We calculated the density, lattice parameter a and elastic constant C12 of 6 crystals of space group P4/mmm that contain carbon with optB88-vdW, using CP2K 2026.2, and collect the values below.

| crystal | density (g/cm³) | a (Å) | C12 (GPa) |
|---|---|---|---|
| HfTiCN | 9.6 | 3.1257 | 143.1 |
| TaNbC2 | 10.9 | 3.1777 | 224.3 |
| HfTiC2 | 9.1 | 3.1916 | 135.7 |
| TiTaC2 | 9.8 | 3.1198 | 181.2 |
| TaVC2 | 10.4 | 3.0772 | 209.8 |
| HfTaC2 | 13.5 | 3.2200 | 178.4 |

The table shows a tendency for the elastic constant C12 to rise along with the density. HfTaC2 and TaVC2 go against this tendency. HfTaC2 has the higher density (13.5 g/cm³ against 10.4 g/cm³), yet its elastic constant C12, 178.4 GPa, is lower than that of TaVC2, 209.8 GPa. The density spans from 9.1 g/cm³ for HfTiC2 to 13.5 g/cm³ for HfTaC2.